# Results for crystals of space group Pmmm: density, formation energy, mean nearest-neighbour distance and maximum zone-centre phonon frequency without LO shift

For 14 crystals of space group Pmmm, we calculated the density, formation energy, mean nearest-neighbour distance and maximum zone-centre phonon frequency without LO shift with PBEsol, using the unnamed plane-wave code. The results are collected in the following table.

```
crystal,density (g/cm³),formation energy (eV/atom),mean nearest-neighbour distance (Å),"max. phonon at Γ, no LO shift (cm⁻¹)"
CuAgRu2,11.2,0.54,2.46,239.37
Al2CuAg,6.4,-0.09,2.63,284.09
MgAl3B8,3.1,-0.12,1.95,962.06
TiAl2NiCu4,6.8,-0.16,2.56,406.19
Ti2ZnSn,7.0,-0.30,2.76,266.08
NiAgPd4Sn2,11.1,-0.36,2.76,209.27
NiAuPd4Sn2,12.3,-0.39,2.77,208.03
NiCuPd4Sn2,11.0,-0.40,2.68,223.05
Hf2TaNbSi4,9.5,-0.43,2.62,366.18
HfCoSi2,8.9,-0.45,2.66,368.98
Cs2Pb2I3Br3,4.8,-1.28,3.24,116.85
Zr3HfS8,5.0,-1.34,2.67,336.92
BaSrZrSnO6,6.3,-2.84,2.22,778.67
BaSrZrTiO6,5.8,-3.28,2.16,782.51
```

Looking at the maximum zone-centre phonon frequency without LO shift column, the values range from 116.85 cm⁻¹ for Cs2Pb2I3Br3 up to 962.06 cm⁻¹ for MgAl3B8. The maximum zone-centre phonon frequency without LO shift and the mean nearest-neighbour distance tend to move in opposite directions: where the maximum zone-centre phonon frequency without LO shift is higher, the mean nearest-neighbour distance is usually smaller. An exception: HfCoSi2 has a maximum zone-centre phonon frequency without LO shift of 368.98 cm⁻¹ and CuAgRu2 one of 239.37 cm⁻¹, so the maximum zone-centre phonon frequency without LO shift of HfCoSi2 is higher. Even so, the mean nearest-neighbour distance of HfCoSi2 (2.66 Å) is larger than that of CuAgRu2 (2.46 Å). Whether all of these crystals can be made is not something these calculations answer. A few of them are known only on paper.